Crystals of space group Cm: formation energy, density and volume per atom

What follows are the calculated formation energy, density and volume per atom of 18 crystals of space group Cm. The method was LDA, and the program was the unnamed code. The calculations did not produce the mean atomic mass. It follows from the formula of each crystal.

| crystal | formation energy (eV/atom) | mean atomic mass (u) | density (g/cm³) | volume per atom (Å³) |
|---|---|---|---|---|
| La3LuO6 | −3.72 | 68.8 | 7.77 | 14.71 |
| HfTi2WO8 | −3.14 | 48.8 | 6.56 | 12.37 |
| ScAlGaInO6 | −2.73 | 35.2 | 5.52 | 10.61 |
| V3MoO8 | −2.56 | 31.4 | 4.75 | 10.98 |
| PdPt7Si4Ge4 | −0.62 | 117.2 | 12.80 | 15.21 |
| Pt2SiGe | −0.62 | 122.7 | 13.35 | 15.26 |
| Pd3PtSi2Ge2 | −0.59 | 89.5 | 9.94 | 14.95 |
| Pd2SiGe | −0.57 | 78.4 | 8.77 | 14.84 |
| Al6As3P2N | −0.56 | 38.6 | 3.37 | 19.02 |
| Ni2SiGe | −0.49 | 54.5 | 7.46 | 12.13 |
| MgCd2Hg2Te3S2 | −0.48 | 109.7 | 6.34 | 28.73 |
| B2PN | −0.47 | 16.7 | 3.28 | 8.43 |
| Al4Ga2As3P2N | −0.46 | 45.7 | 3.96 | 19.14 |
| B4P3N | −0.36 | 18.8 | 3.15 | 9.90 |
| Ge2Pb2Te3S3 | −0.17 | 103.9 | 6.90 | 25.01 |
| Ge2Pb2Te3SeS2 | −0.15 | 108.6 | 6.93 | 26.00 |
| Mg3Al3Cd | 0.01 | 38.0 | 3.38 | 18.70 |
| Si6Ge5C5 | 0.46 | 37.0 | 4.36 | 14.07 |

MgCd2Hg2Te3S2 has the largest volume per atom in the table. The smallest belongs to B2PN. In most cases, the crystals with the larger volume per atom also show the higher mean atomic mass. Compare Al6As3P2N with Pd2SiGe. The volume per atom is 19.02 Å³ for Al6As3P2N and 14.84 Å³ for Pd2SiGe. The mean atomic mass is 38.6 u for Al6As3P2N and 78.4 u for Pd2SiGe. So Al6As3P2N has the larger volume per atom but the lower mean atomic mass.

LDA tends to underestimate volumes a little. That makes its densities slightly higher than measured ones.